## Band gap and volume per atom of crystals of space group Pmm2 that contain aluminium

What follows are calculated band gap and volume per atom for 11 crystals of space group Pmm2 that contain aluminium. I did the calculations in VASP at the r2SCAN level. The mean atomic mass I list is simply worked out from the formula of each crystal.

| crystal | band gap (eV) | mean atomic mass (u) | volume per atom (Å³) |
|---|---|---|---|
| Al4Sb3As | 1.149 | 68.5 | 27.757 |
| AlGaIn2As3P | 0.931 | 72.8 | 24.818 |
| AlIn5As6 | 0.397 | 87.6 | 27.447 |
| ZrHf2Al | 0.000 | 118.8 | 20.867 |
| Ta3AlCN3 | 0.000 | 78.0 | 10.346 |
| AlCu6Bi | 0.000 | 77.2 | 14.032 |
| Al4Ni2PtIr | 0.000 | 76.6 | 12.883 |
| Al4Ni2IrRu | 0.000 | 64.8 | 12.609 |
| AlBSbAs | 0.000 | 58.6 | 20.834 |
| Al12CuIr3 | 0.000 | 60.2 | 15.211 |
| AlIn5As4N2 | 0.000 | 77.4 | 22.273 |

The volume per atom ranges from 10.346 Å³ for Ta3AlCN3 up to 27.757 Å³ for Al4Sb3As. Where the band gap is larger, the volume per atom is mostly larger as well. I'd point out AlGaIn2As3P and AlIn5As6 as a counterexample. AlGaIn2As3P has a band gap of 0.931 eV and AlIn5As6 one of 0.397 eV, while their volumes per atom are 24.818 Å³ and 27.447 Å³, so the volume per atom of AlGaIn2As3P is smaller. The 5 crystals that contain arsenic have a mean volume per atom of 24.626 Å³. For the others it is 14.325 Å³.